Transverse speed of sound, bulk modulus, mean nearest-neighbour distance and Poisson's ratio for a set of crystals that contain chromium

For 11 crystals that contain chromium, the table gives the transverse speed of sound, bulk modulus, mean nearest-neighbour distance and Poisson's ratio. These are calculated values, obtained with MACE-MPA-0 in MACE.

```
crystal            transverse speed of sound (km/s)  bulk modulus (GPa)  mean nearest-neighbour distance (Å)  Poisson's ratio
CrW2MoN4 (P-3m1)                              3.895              408.88                                2.138             0.30
TaCrC2 (P4/mmm)                               3.783              290.24                                2.154             0.28
Ta3Cr5 (P4/mmm)                               2.665              234.13                                2.596             0.34
Ti2Cr2CN3 (Cmmm)                              4.388              226.83                                2.009             0.28
CrMoP2 (P-6m2)                                4.366              197.61                                2.378             0.24
LaYCr2O6 (R3)                                 3.604              164.41                                2.067             0.30
CrFeO3 (R3c)                                  3.670              145.65                                1.990             0.30
CrCoAs2 (Pmc2_1)                              2.995              113.13                                2.383             0.25
Ba2CrSi2O8 (P4bm)                             2.795               81.51                                1.802             0.32
LaCrTeO6 (P-31m)                              2.205               72.00                                2.031             0.34
MnCrSe2 (Imm2)                                2.084               56.61                                2.668             0.31
```

The highest bulk modulus in the table belongs to CrW2MoN4, at 408.88 GPa. At the other end, MnCrSe2 has the lowest bulk modulus, at 56.61 GPa. Crystals with a higher transverse speed of sound tend to have a higher bulk modulus as well, though the trend has exceptions.

There are exceptions, CrFeO3 among them. Its transverse speed of sound (3.670 km/s) is higher than that of Ta3Cr5 (2.665 km/s), while its bulk modulus (145.65 GPa) is lower than that of Ta3Cr5 (234.13 GPa). Averaged over the 4 crystals that contain oxygen, the bulk modulus is 115.89 GPa, compared with 218.20 GPa for the rest.